For 10 crystals of space group Cmmm that contain nickel, the table reports volume per atom and density as obtained from calculations with PBEsol. These calculations were carried out in VASP. Mean atomic masses are fixed by the composition. They do not depend on the calculations. These calculations leave open whether each crystal can be prepared. A number of them exist only on paper.

| crystal | mean atomic mass (u) | volume per atom (Å³) | density (g/cm³) |
|---|---|---|---|
| YNiRh4 | 93.2 | 15.636 | 9.9 |
| Ni3PdSi8 | 42.3 | 13.767 | 5.1 |
| TiCoNi2Si8 | 37.4 | 13.759 | 4.5 |
| Al6Ni2CuPt3 | 77.3 | 13.331 | 9.6 |
| ZrHfNi4Si4 | 61.7 | 13.322 | 7.7 |
| Al6NiRh2Ru3 | 60.8 | 12.968 | 7.8 |
| Co3NiSi8 | 38.3 | 12.564 | 5.1 |
| Al3CoNi2 | 42.9 | 11.586 | 6.1 |
| FeNiF4 | 31.8 | 11.448 | 4.6 |
| AlCoNi4Si4 | 43.3 | 10.977 | 6.6 |

- The data show a tendency for the mean atomic mass and the density to move together. A crystal with a higher mean atomic mass mostly has a higher density.
- A counterexample is found in TiCoNi2Si8 and FeNiF4. With 37.4 u against 31.8 u, TiCoNi2Si8 has the higher mean atomic mass. With 4.5 g/cm³ against 4.6 g/cm³, its density is still lower than that of FeNiF4.
- YNiRh4 shows the highest density in the table, with 9.9 g/cm³. TiCoNi2Si8 lies at the other end, with 4.5 g/cm³.